Change in volume per atom and distance to the site's neighbours of point defects in crystals that contain germanium

GPAW was used to calculate the change in volume per atom and distance to the site's neighbours of 18 point defects in crystals that contain germanium with PBEsol, and the results were entered in the table.

```
crystal,crystal structure,defect,change in volume (%),mean distance to neighbours (Å)
Ge2TeSe,R3m,"I-doped, cell of 32 atoms",0.54,3.081
Ti2SiGe,Cmmm,6.25% Nb,0.59,2.799
Pt2SiGe,P2_1/m,6.25% Zn,0.30,2.722
Ge2TeS,Cm,"B-doped, cell of 36 atoms",0.41,2.603
Si2Ge3Sn,Imm2,"Ta-doped, cell of 30 atoms",-1.48,2.543
SiGe2,P3m1,"6.25% As, +4.5% biaxial strain in the (0001) plane",-0.52,2.528
SiGe2Sn,P3m1,16.7% P,-1.14,2.474
Si5Ge2Sn,P3m1,"Al-doped, cell of 32 atoms",0.43,2.417
SiGe,R3m,"12.5% P, +0.5% biaxial strain in the (0001) plane",-0.49,2.388
GeC,P3m1,20% Sb,12.07,2.385
GePb3C2,P3m1,25% B,0.30,2.332
Si3GeC2,P3m1,"Bi-doped, cell of 24 atoms",2.78,2.324
Ge3N4,I-43d,"Bi-doped, cell of 28 atoms",4.36,2.174
Si3Ge4Sn,Cm,8.33% B,-2.77,2.143
Si3Ge,Cm,5.56% B,-3.77,2.092
SnGeSiC,P3m1,"11.1% B, −3% biaxial strain in the (0001) plane",0.52,1.974
Si3Ge3N8,Pm,12.5% O,1.36,1.905
GeO2,P3_121,5.56% N,0.08,1.851
```

No crystal in the table exceeded GeC with 20% Sb in change in volume per atom, which came to 12.07 %, and none fell below Si3Ge with 5.56% B, at −3.77 %. Sorting the crystals by change in volume per atom left their values of distance to the site's neighbours without any clear pattern. Divided into the 4 crystals that contain carbon and the remaining ones, the table gave mean values of change in volume per atom of 3.92 % and −0.15 %.